Mean nearest-neighbour distance and net spin moment per atom for a set of crystals of three elements

Table 1 lists the mean nearest-neighbour distance and net spin moment per atom of 8 crystals of three elements, calculated at the PBEsol level with VASP 6.6.1. Mean atomic masses were taken from the formulas and are not results of the calculations.

```
crystal            mean nearest-neighbour distance (Å)  net moment per atom (μB)  mean atomic mass (u)
TiCrN2 (P-6)                                      1.96                     0.047                    32
SrMnO3 (P6_3/mmc)                                 2.05                     0.600                    38
VNiAs2 (Pmn2_1)                                   2.39                     0.199                    65
MnNi5Pt2 (Cmmm)                                   2.55                     0.878                    92
DyGa5Co (P4/mmm)                                  2.58                     0.650                    81
BaLi9Co2 (P6/mmm)                                 2.62                     0.207                    26
MnFe7Pt8 (Cmmm)                                   2.65                     1.634                   125
KCrSe2 (R3m)                                      2.71                     0.750                    62
```

Of all entries, MnFe7Pt8 has the largest net spin moment per atom (1.634 μB) and TiCrN2 the smallest (0.047 μB). Crystals with a higher mean atomic mass tend to have a larger net spin moment per atom as well. For VNiAs2 and SrMnO3, the trend does not hold: the mean atomic mass is 65 u for VNiAs2 and 38 u for SrMnO3, whereas the net spin moment per atom is 0.199 μB and 0.600 μB, respectively, so the net spin moment per atom of VNiAs2 is smaller.